**Computed maximum shift of a host atom, maximum atomic spin moment and gap between filled and empty levels for boron vacancies**

The table lists the maximum shift of a host atom, maximum atomic spin moment and gap between filled and empty levels of 11 boron vacancies, all calculated with PBE in VASP.

| crystal | crystal structure | defect | max. shift of a host atom (Å) | max. spin moment of an atom (μB) | gap between filled and empty levels (eV) |
|---|---|---|---|---|---|
| GaBO3 | R-3c | B vacancy, cell of 39 atoms | 0.06 | 0.701 | 0.210 |
| KBe2BO3F2 | R32 | B vacancy, cell of 35 atoms | 0.10 | 0.708 | 0.000 |
| RbBe2BO3F2 | R32 | B vacancy, cell of 35 atoms | 0.12 | 0.708 | 0.000 |
| CsBe2BO3F2 | R32 | B vacancy, cell of 35 atoms | 0.13 | 0.708 | 0.000 |
| LiGeBO4 | I-4 | B vacancy, cell of 34 atoms | 0.18 | 0.541 | 0.688 |
| BN | wurtzite | B vacancy, +2.4% biaxial strain in the (0001) plane, cell of 47 atoms | 0.19 | 0.435 | 0.543 |
| FeBO3 | R-3c | B vacancy, cell of 39 atoms | 0.31 | 3.869 | 0.272 |
| Al5BN6 | R3 | B vacancy, cell of 47 atoms | 0.44 | 0.406 | 0.579 |
| AlBN2 | R3m | B vacancy, cell of 27 atoms | 0.50 | 0.349 | 0.342 |
| BAsO4 | I-4 | B vacancy, cell of 29 atoms | 0.73 | 0.386 | 1.290 |
| Na3BN2 | P2_1/c | B vacancy, cell of 23 atoms | 1.76 | 0.453 | 0.069 |

Among these crystals, the B vacancy in FeBO3 has the largest maximum atomic spin moment, at 3.869 μB, while the B vacancy in AlBN2 has the smallest, at 0.349 μB. Taken over the whole table, a smaller maximum atomic spin moment is mostly found together with a larger gap between filled and empty levels. An exception is the B vacancy in LiGeBO4 against the B vacancy in AlBN2: the B vacancy in LiGeBO4 has the larger gap between filled and empty levels of the two (0.688 eV against 0.342 eV), yet its maximum atomic spin moment of 0.541 μB is larger than that of the B vacancy in AlBN2 (0.349 μB). A further case runs counter to this pattern. Of the two, the B vacancy in FeBO3 has the larger gap between filled and empty levels (0.272 eV, against 0.000 eV for the B vacancy in KBe2BO3F2), and still its maximum atomic spin moment is larger, with 3.869 μB compared with 0.708 μB.